## Table of formation energy and band gap for crystals of space group Cmc2_1 that contain phosphorus

Here the calculated formation energy and band gap are shown for 10 crystals of space group Cmc2_1 that contain phosphorus. The values come from r2SCAN calculations carried out in GPAW. The mean atomic mass follows from the formula of each crystal, so it is known before any calculation is run.

\begin{tabular}{lrrr}
\hline
crystal & formation energy (eV/atom) & mean atomic mass (u) & band gap (eV) \\
\hline
WP2 & -0.408 & 81.93 & 0.00 \\
BaSrCuP2 & -0.919 & 70.09 & 0.00 \\
MoP2 & -0.560 & 52.63 & 0.00 \\
MoAsP & -0.440 & 67.28 & 0.00 \\
BaSrCdP2 & -1.106 & 79.86 & 1.24 \\
BaSrHgP2 & -1.022 & 97.50 & 0.71 \\
BaSrZnP2 & -1.107 & 70.46 & 0.93 \\
B3P2N & -0.337 & 18.06 & 0.94 \\
B3SbP2 & -0.108 & 36.02 & 0.64 \\
B3AsP2 & -0.332 & 28.22 & 1.24 \\
\hline
\end{tabular}

The series BaSrZnP2 0.93 eV, BaSrCdP2 1.24 eV, BaSrHgP2 0.71 eV differs only in one element, taken further down the same group each time. Along it, the band gap does not change in one direction throughout. For these crystals, the band gap does not follow the mean atomic mass in any clear way. Taken together, the 3 crystals in the table that contain boron have a mean band gap of 0.94 eV. For the other crystals, the mean is 0.41 eV.